# Distance to the site's neighbours and maximum gap near the Fermi level of point defects in crystals that contain indium

I ran HSE06 calculations in the unnamed plane-wave code for 11 point defects in crystals that contain indium, and the table collects their distance to the site's neighbours and maximum gap near the Fermi level.

```
crystal	crystal structure	defect	mean distance to neighbours (Å)	max. gap near the Fermi level (eV)
InGeTe3	–	4.17% P, sheet	2.2980	1.5
InCuTe2	I-42d	Ag-doped, cell of 32 atoms	2.7710	1.0
InN	wurtzite	Y-doped, cell of 48 atoms	2.2345	0.9
In4CdP4S	R3m	Al-doped, cell of 40 atoms	2.4127	1.4
InHgPSe	R3m	7.69% Ga	2.4263	0.6
InCuSe2	I-42d	Tl-doped, cell of 32 atoms	2.6665	0.7
InCuO2	R-3m	3.12% S	2.0120	1.7
InAg2BSe4	I-4	Tl-doped, cell of 32 atoms	2.6750	1.3
In2Si2O7	Fd-3m	Ge-doped, cell of 44 atoms	1.8785	3.7
InAs	wurtzite	6.25% Si	2.5743	0.3
In2CdO4	spinel	25% Ga	2.0402	2.6
```

Sorting by maximum gap near the Fermi level puts the crystals roughly, but not exactly, in order of falling distance to the site's neighbours. Ag-doped InCuTe2 does not fit the trend. Compared with InHgPSe with 7.69% Ga, its maximum gap near the Fermi level is larger (1.0 eV against 0.6 eV), while its distance to the site's neighbours is larger (2.7710 Å against 2.4263 Å). Al-doped In4CdP4S and Y-doped InN likewise do not fit. Of the two, Al-doped In4CdP4S has the larger maximum gap near the Fermi level, 1.4 eV as opposed to 0.9 eV, yet I get a distance to the site's neighbours of 2.4127 Å for Al-doped In4CdP4S, which is larger than the 2.2345 Å of Y-doped InN. Of all entries, Ge-doped In2Si2O7 has the largest maximum gap near the Fermi level, at 3.7 eV, and InAs with 6.25% Si has the smallest, at 0.3 eV. For the crystals that contain oxygen, 3 in all, the maximum gap near the Fermi level averages 2.7 eV. For the remaining ones it averages 1.0 eV.